Calculated data: mean nearest-neighbour distance and surface energy of 10 films that contain germanium. Method: PET-OMat-S. Program: UPET.

```
crystal           crystal structure    film  mean nearest-neighbour distance (Å)  surface energy (J/m²)
Co2NiGe(110)                Heusler   7.9 Å                                 2.43                   1.67
PtIrSiGe(010)                P2_1/m   7.2 Å                                 2.39                   1.49
FeGe(10-10)                  P6/mmm  15.6 Å                                 2.45                   1.25
NiIrSiGe(010)                Pmc2_1   5.9 Å                                 2.32                   2.30
Ge2Sn2Te3Se(010)                 Cm  10.8 Å                                 2.77                   0.29
FeNiGe2(010)                 Pmn2_1   5.5 Å                                 2.42                   1.76
Mn2FeGe(100)                   Ama2   6.2 Å                                 2.51                   1.64
ZrPtGe(110)            half-Heusler   4.3 Å                                 2.59                   1.65
Si6Ge2SnC3(010)                  Cm  16.2 Å                                 2.04                   1.15
NiGe(100)                      Pnma  10.8 Å                                 2.37                   1.63
```

Mean nearest-neighbour distance says little about surface energy in this set. No clear pattern shows. Split the table by whether the crystals contain nickel. The 4 that do have a mean surface energy of 1.84 J/m². The others average 1.24 J/m². Surface energy ranges from 0.29 J/m² for Ge2Sn2Te3Se(010) to 2.30 J/m² for NiIrSiGe(010).